Crystals that contain phosphorus, density and mean nearest-neighbour distance from calculation

The table lists the calculated density and mean nearest-neighbour distance of 10 crystals that contain phosphorus, obtained with optB88-vdW in CP2K. Mean atomic masses derive from the formulas, not from the calculations.

```
crystal           mean atomic mass (u)  density (g/cm³)  mean nearest-neighbour distance (Å)
Nb3AsP2 (C2)                     69.26            6.805                                 2.56
In4As3P (Cm)                     89.38            5.091                                 2.64
ScPS4 (I-4)                      34.03            2.429                                 2.15
La2PTe (P4/mmm)                 109.10            5.801                                 3.15
In2AsP (Ima2)                    83.88            4.920                                 2.62
BP (Fmm2)                        20.89            2.082                                 1.85
Al4Sb3P (P-43m)                  63.02            3.795                                 2.54
In2SbP (P3m1)                    95.59            5.009                                 2.67
Na3PS4 (I-43m)                   28.52            2.235                                 2.37
In4SbAs2P (Amm2)                 95.23            5.120                                 2.67
```

Of the crystals listed, Nb3AsP2 has the highest density (6.805 g/cm³) and BP the lowest density (2.082 g/cm³). A larger mean nearest-neighbour distance tends to go with a higher density. The tendency does not hold for In2SbP and Nb3AsP2: the mean nearest-neighbour distance of In2SbP is larger (2.67 Å against 2.56 Å), while its density is lower (5.009 g/cm³ against 6.805 g/cm³). The mean nearest-neighbour distance of Nb3AsP2 (2.56 Å) is close to that of Al4Sb3P (2.54 Å), while the density is 6.805 g/cm³ and 3.795 g/cm³ respectively.